## Computed change in volume per atom and distance to the site's neighbours for a set of point defects in crystals that contain nitrogen

The table below collects the calculated change in volume per atom and distance to the site's neighbours of 13 point defects in crystals that contain nitrogen, obtained with SevenNet-l3i5 in SevenNet 0.13.0.

| crystal | crystal structure | defect | change in volume (%) | mean distance to neighbours (Å) |
|---|---|---|---|---|
| BaHfN2 | P4/nmm | Ge-doped, cell of 32 atoms | 5.1 | 2.5987 |
| Zr4CN3 | C2/m | 16.7% S | 4.9 | 2.4656 |
| TaW2CN2 | Cm | 16.7% P | 4.7 | 2.3643 |
| TaMoN | P4/nmm | 12.5% As | 4.6 | 2.4311 |
| AlN | rock salt | In-doped, cell of 54 atoms | 2.4 | 2.1653 |
| ScN | rock salt | 3.7% S | 2.0 | 2.4320 |
| Sc3InN4 | I4/mmm | Y-doped, cell of 32 atoms | 1.8 | 2.3526 |
| MoN | P6_3mc | Ag-doped, cell of 32 atoms | 1.0 | 2.3074 |
| TiN | rock salt | 25% O | 0.8 | 2.1309 |
| TaN | NiAs type | C-doped, −1.5% biaxial strain in the (0001) plane, cell of 36 atoms | -0.1 | 2.2141 |
| BN | wurtzite | O-doped, cell of 36 atoms | -1.2 | 1.6628 |
| Sc3In2N5 | C2/m | 16.7% Ti | -1.8 | 2.1698 |
| Mg3H3N | Pm-3m | Cu-doped, cell of 28 atoms | -1.8 | 2.1215 |

As a rule, the distance to the site's neighbours tends to be larger where the change in volume per atom is larger. An exception appears with In-doped AlN and Ag-doped MoN. Although In-doped AlN has the larger change in volume per atom (2.4 % against 1.0 %), its distance to the site's neighbours of 2.1653 Å is smaller than the 2.3074 Å of Ag-doped MoN.